# The minimum direct gaps of crystals of space group Fm-3m

The table lists the minimum direct gaps of 17 crystals of space group Fm-3m, calculated with PBEsol in SIESTA. All structures used here had previously been relaxed with r2SCAN. Unlike the other columns, the mean atomic mass is fixed by the formula alone.

| crystal | mean atomic mass (u) | minimum direct gap (eV) |
|---|---|---|
| Ba2ZrTiO6 | 51.0 | 2.265 |
| Ba2ScTaO6 | 59.7 | 2.980 |
| Cs3LaBr6 | 101.7 | 4.170 |
| Cs3ScBr6 | 92.3 | 3.271 |
| ScTaPb2O6 | 73.6 | 2.505 |
| Cs3LuBr6 | 105.3 | 4.093 |
| SrCaTi2O6 | 31.9 | 1.809 |
| SrCaHf2O6 | 58.1 | 3.583 |
| KLaHf2O6 | 63.1 | 2.741 |
| SrCaSn2O6 | 46.1 | 1.267 |
| SrCaZr2O6 | 40.6 | 3.180 |
| Ba2ZrSnO6 | 58.1 | 3.929 |
| Ba2TaInO6 | 66.6 | 4.192 |
| Ba2HfTiO6 | 59.7 | 2.357 |
| Ba2TiSnO6 | 53.7 | 2.849 |
| Ba2ZrHfO6 | 64.0 | 3.216 |
| Sr2TiPbO6 | 52.6 | 1.829 |

As a tendency, crystals whose minimum direct gap is larger also have a higher mean atomic mass. A counterexample is SrCaHf2O6, whose minimum direct gap of 3.583 eV is larger than the 2.505 eV of ScTaPb2O6, while its mean atomic mass, 58.1 u, is lower than the 73.6 u found for ScTaPb2O6.